We calculated the refractive index and Debye temperature of 10 crystals that contain antimony with PBEsol, running the calculations in the unnamed code. The table gathers the results.

| crystal | long-wavelength refractive index | elastic Debye temperature (K) |
|---|---|---|
| CaMg2Sb2 (P-3m1) | 3.27 | 287 |
| Al5Sb4As (I-4) | 3.40 | 297 |
| Cs4Ca4SbAs2P (I4mm) | 2.50 | 166 |
| ScSbO3 (R3m) | 2.21 | 361 |
| NbAl2SbO8 (Cm) | 2.00 | 590 |
| NbGa2SbO8 (Cm) | 2.10 | 479 |
| Mg2TaSb3O12 (Cmm2) | 2.10 | 567 |
| ScAlSb2O6 (R3m) | 2.26 | 397 |
| Li2YSbTe3Se (Pm) | 3.51 | 212 |
| NbIn2SbO8 (Cm) | 2.11 | 352 |

Sort the rows by refractive index and the Debye temperature mostly drops as you go, so a higher refractive index usually means a lower Debye temperature. Not every pair follows this rule. Al5Sb4As has a higher refractive index than Cs4Ca4SbAs2P (3.40 against 2.50), yet its Debye temperature is higher: 297 K against 166 K. Even with nearly equal refractive index, at 2.10 for Mg2TaSb3O12 and 2.11 for NbIn2SbO8, the two crystals differ clearly in Debye temperature, which is 567 K and 352 K. In NbAl2SbO8 2.00, NbGa2SbO8 2.10, NbIn2SbO8 2.11, a single element is replaced by the next one down its group each time, and the refractive index goes up with each replacement.